We calculated the band gap, volume per atom and formation energy of 15 crystals of four elements using r2SCAN as implemented in VASP, and the results are collected in the following table. The mean atomic mass is not a calculated result but follows directly from the chemical formula.

```
crystal     structure  mean atomic mass (u)  band gap (eV)  volume per atom (Å³)  formation energy (eV/atom)
CuAgAu4Sn6       P3m1                 139.3           0.00                 22.25                      -0.084
ZnInAgTe3          Cm                 111.8           0.53                 32.14                      -0.424
PdPt7Si7Ge         Pm                 108.8           0.00                 15.23                      -0.642
AgHgSbS3           Cc                  87.7           1.40                 24.13                      -0.236
La2MnAlSe6      Fm-3m                  83.4           0.00                 23.86                      -1.310
Cu2ZnSnSe4      I-42m                  78.4           0.00                 23.11                      -0.475
YCd2PC           P4mm                  71.3           0.27                 20.24                      -0.109
TiAlRhRu         P4mm                  69.7           0.00                 13.94                      -0.997
Ti2SnPb3O9       P4mm                  65.3           2.01                 13.01                      -2.245
La2LuAlO6      P4/mmm                  57.6           1.63                 13.03                      -3.497
AlGaIn6N8        P3m1                  56.1           0.68                 14.31                      -0.368
Sr2HgB2O6        R-3m                  44.9           1.91                 13.16                      -2.484
ZrTiV2Si4          Pm                  44.2           0.00                 14.67                      -0.574
Ti4Nb2CN5       P-3m1                  38.3           0.00                 10.05                      -1.532
Ca2ZrRuO6      P4/mmm                  36.8           0.00                 12.89                      -2.693
```

The largest volume per atom in the table is found for ZnInAgTe3, at 32.14 Å³, and the smallest for Ti4Nb2CN5, at 10.05 Å³. Across the table, the volume per atom generally follows the mean atomic mass: where the mean atomic mass is higher, the volume per atom is usually larger too. Not all pairs follow the trend. For Ti2SnPb3O9, the mean atomic mass is higher than for ZrTiV2Si4 (65.3 u against 44.2 u), while the volume per atom of Ti2SnPb3O9 (13.01 Å³) is smaller than that of ZrTiV2Si4 (14.67 Å³). The 3 crystals that contain silver have a mean volume per atom of 26.17 Å³, while the remaining ones average 15.62 Å³.